## Calculated mean nearest-neighbour distance and density for crystals that contain mercury

For 10 crystals that contain mercury, the mean nearest-neighbour distance and density were calculated with PET-OMat-S, using UPET, and are listed in the table. The mean atomic mass comes from the formula of each crystal rather than from the calculations.

```
crystal         structure  mean nearest-neighbour distance (Å)  density (g/cm³)  mean atomic mass (u)
Ca2MnHgO4          P4/mmm                                 2.21              4.8                 49.96
MgHgGe2As4            I-4                                 2.53              5.3                 83.73
KHgSb               P-6m2                                 3.18              5.4                120.48
Cu2HgSnS4             I-4                                 2.37              5.5                 71.83
MgZnCd6Hg2Se10         P1                                 2.62              5.6                 97.75
Cd4Hg4Te7Se          P3m1                                 2.82              6.5                139.01
Hg2GeSe4              I-4                                 2.51              6.6                112.81
HgPbSe2             P-4m2                                 2.82              6.6                141.43
CdHg5S6                C2                                 2.40              6.9                108.98
ZnHg3Te4            P-43m                                 2.77              7.0                147.19
```

In most cases, a crystal whose mean nearest-neighbour distance is larger also has a higher mean atomic mass. Compare KHgSb with ZnHg3Te4: the mean nearest-neighbour distance is 3.18 Å for KHgSb and 2.77 Å for ZnHg3Te4, so KHgSb has the larger mean nearest-neighbour distance. Its mean atomic mass, however, is lower, 120.48 u against 147.19 u.